We calculated the gap between filled and empty levels, outward shift of the neighbours, maximum shift of a host atom and defect formation energy for 10 point defects in crystals that contain oxygen and collected the results in the table below. The method was PBEsol, and the program was the unnamed code.

```json
[
  {"crystal": "Na2MoO4", "crystal structure": "spinel", "defect": "Mo vacancy, cell of 27 atoms", "gap between filled and empty levels (eV)": 1.91, "mean outward shift of neighbours (Å)": -0.487, "max. shift of a host atom (Å)": 0.5, "defect formation energy (eV)": 16.96},
  {"crystal": "Na3VO4", "crystal structure": "I-42m", "defect": "V vacancy, cell of 31 atoms", "gap between filled and empty levels (eV)": 0.71, "mean outward shift of neighbours (Å)": -0.464, "max. shift of a host atom (Å)": 1.4, "defect formation energy (eV)": 12.95},
  {"crystal": "SnSiO4", "crystal structure": "Pc", "defect": "O vacancy (site 2 of 4), cell of 23 atoms", "gap between filled and empty levels (eV)": 2.25, "mean outward shift of neighbours (Å)": -0.231, "max. shift of a host atom (Å)": 0.8, "defect formation energy (eV)": 4.92},
  {"crystal": "Ti2ZnCdO6", "crystal structure": "R3", "defect": "Zn-on-Cd antisite, cell of 40 atoms", "gap between filled and empty levels (eV)": 3.11, "mean outward shift of neighbours (Å)": -0.108, "max. shift of a host atom (Å)": 0.2, "defect formation energy (eV)": -0.47},
  {"crystal": "TaNbO5", "crystal structure": "Pm", "defect": "O vacancy (next to 1 Nb and 2 Ta), cell of 27 atoms", "gap between filled and empty levels (eV)": 0.05, "mean outward shift of neighbours (Å)": -0.007, "max. shift of a host atom (Å)": 0.2, "defect formation energy (eV)": 5.81},
  {"crystal": "SnO2", "crystal structure": "Pbcn", "defect": "Sn vacancy, cell of 47 atoms", "gap between filled and empty levels (eV)": 0.00, "mean outward shift of neighbours (Å)": 0.042, "max. shift of a host atom (Å)": 0.2, "defect formation energy (eV)": 7.25},
  {"crystal": "Cs3NbO8", "crystal structure": "I-42m", "defect": "Cs vacancy (8-fold site), cell of 47 atoms", "gap between filled and empty levels (eV)": 0.00, "mean outward shift of neighbours (Å)": 0.085, "max. shift of a host atom (Å)": 0.2, "defect formation energy (eV)": 3.65},
  {"crystal": "ScZnAlO4", "crystal structure": "R3m", "defect": "Zn vacancy, cell of 27 atoms", "gap between filled and empty levels (eV)": 0.00, "mean outward shift of neighbours (Å)": 0.150, "max. shift of a host atom (Å)": 0.2, "defect formation energy (eV)": 5.94},
  {"crystal": "Sr3GeO5", "crystal structure": "P-43m", "defect": "Sr vacancy, cell of 35 atoms", "gap between filled and empty levels (eV)": 0.00, "mean outward shift of neighbours (Å)": 0.248, "max. shift of a host atom (Å)": 0.3, "defect formation energy (eV)": 7.64},
  {"crystal": "Nb2O5", "crystal structure": "–", "defect": "Nb vacancy (5-fold site), sheet, cell of 27 atoms", "gap between filled and empty levels (eV)": 0.02, "mean outward shift of neighbours (Å)": 0.540, "max. shift of a host atom (Å)": 2.2, "defect formation energy (eV)": 4.63}
]
```

When we sorted the crystals by gap between filled and empty levels, the outward shift of the neighbours mostly went the other way: where the gap between filled and empty levels was larger, the outward shift of the neighbours was usually smaller. The trend did not hold for every pair. The Nb vacancy in Nb2O5 had the larger gap between filled and empty levels (0.02 eV against 0.00 eV), yet its outward shift of the neighbours (0.540 Å) was larger than that of the Sn vacancy in SnO2 (0.042 Å). Averaged over the 3 crystals that contain niobium, the gap between filled and empty levels was 0.02 eV. Averaged over the others, it was 1.14 eV.

Each defect was neutral, and each defect energy was taken relative to the pure elements with which atoms were exchanged.